## Crystals of space group Fm-3m: entropy at 298 K and density

The following table presents calculated values of the entropy at 298 K and density for 9 crystals of space group Fm-3m. The calculations were performed in VASP with PBEsol.

```
crystal     entropy at 298 K (J/(K·mol of atoms))  density (g/cm³)
VW3                                            30             16.7
KW3                                            42             14.1
V3W                                            29             10.3
La6AlInN2                                      40              6.5
Ba2ZrTiO6                                      23              6.3
Li3Au                                          30              6.0
Cs2LiBiCl6                                     46              4.0
Ca2RuH6                                        12              3.4
LaMg3                                          35              3.4
```

The 3 crystals that contain tungsten have a mean density of 13.7 g/cm³, against 4.9 g/cm³ for the remaining crystals. The entropy at 298 K does not appear to follow the density in any consistent way across this set of crystals.